The table lists 14 crystals that contain germanium together with their mean nearest-neighbour distance and maximum zone-centre phonon frequency without LO shift. All values were calculated with MACE-MPA-0 in MACE.

| crystal | structure | mean nearest-neighbour distance (Å) | max. phonon at Γ, no LO shift (cm⁻¹) |
|---|---|---|---|
| Si2GeSnO8 | Pm | 1.8543 | 855 |
| Ca3HfGeO7 | I4mm | 2.0544 | 760 |
| La2HgGeO6 | P4/mmm | 2.1356 | 772 |
| Ge7C | Amm2 | 2.2378 | 444 |
| Li4SiGeS6 | Cm | 2.2454 | 544 |
| Si13Ge | R3m | 2.3685 | 420 |
| CoPt5Si2Ge | Pm | 2.4000 | 359 |
| HfGeSn2P4 | Cm | 2.4332 | 394 |
| Si3Ge3Sn2 | Cm | 2.4543 | 384 |
| CaCu2GeSe4 | I-4 | 2.4926 | 224 |
| Ge4SnS5 | I4/mmm | 2.5565 | 276 |
| TiCoGe2 | P4/mmm | 2.5714 | 225 |
| GaPd4Ge | P-6m2 | 2.6031 | 210 |
| NbW4Si9Ge | I4mm | 2.6182 | 406 |

The highest maximum zone-centre phonon frequency without LO shift in the table belongs to Si2GeSnO8, at 855 cm⁻¹. The lowest belongs to GaPd4Ge, at 210 cm⁻¹. There is a general trend between the mean nearest-neighbour distance and the maximum zone-centre phonon frequency without LO shift. It is not strict, but a larger mean nearest-neighbour distance mostly means a lower maximum zone-centre phonon frequency without LO shift. NbW4Si9Ge and CaCu2GeSe4 run against this tendency. Although NbW4Si9Ge has the larger mean nearest-neighbour distance (2.6182 Å, compared with 2.4926 Å for CaCu2GeSe4), its maximum zone-centre phonon frequency without LO shift of 406 cm⁻¹ is higher than the 224 cm⁻¹ of CaCu2GeSe4.